## A table of product of resistivity and mean free path, shear modulus and density of states near the Fermi level for crystals that contain titanium

The table below lists the product of resistivity and mean free path, shear modulus and density of states near the Fermi level of 15 crystals that contain titanium, calculated with PBEsol in the unnamed plane-wave code.

| crystal | structure | resistivity × mean free path (×10⁻¹⁶ Ω m²) | shear modulus (GPa) | DOS within 0.2 eV of the Fermi level (states/eV per atom) |
|---|---|---|---|---|
| TiW2CN2 | P-6m2 | 25.8 | 269.0 | 0.25 |
| ZrTiSi3Ge | C2 | 12.8 | 100.8 | 0.35 |
| HfTiAl4 | F-43m | 56.3 | 97.9 | 0.39 |
| HfTi2N | Cmmm | 17.9 | 97.5 | 0.41 |
| TiAlC2 | R-3m | 8.5 | 99.7 | 0.44 |
| HfTiN | Pmn2_1 | 14.3 | 110.1 | 0.45 |
| Ti3Ru2 | I4/mmm | 14.2 | 103.3 | 0.49 |
| TiWGe2 | P4mm | 11.7 | 93.9 | 0.51 |
| ZrTiGe | I4/mmm | 13.8 | 52.5 | 0.63 |
| TiCu4Ir | F-43m | 11.2 | 75.1 | 0.79 |
| TiAlNiIr | P4mm | 8.8 | 77.5 | 0.82 |
| TiAlRu | I4mm | 13.8 | 79.7 | 0.99 |
| TiTaMo2 | P4mm | 6.1 | 79.5 | 1.01 |
| TiMo | Cmmm | 5.3 | 51.1 | 1.14 |
| TiNb2 | CdI2 type | 7.1 | 39.4 | 1.43 |

As a rule, the higher the shear modulus, the lower the density of states near the Fermi level, though not without exceptions. Not every pair follows this. For HfTiN and HfTiAl4 the shear modulus is 110.1 GPa and 97.9 GPa, and the density of states near the Fermi level is 0.45 states/eV per atom and 0.39 states/eV per atom, so HfTiN has the higher shear modulus but the higher density of states near the Fermi level. Ti3Ru2 and HfTi2N also break the trend. Of the two, Ti3Ru2 has the higher shear modulus, 103.3 GPa compared with 97.5 GPa, yet its density of states near the Fermi level, 0.49 states/eV per atom, is higher than that of HfTi2N, 0.41 states/eV per atom. The 3 crystals that contain nitrogen have a mean shear modulus of 158.9 GPa, the others one of 79.2 GPa.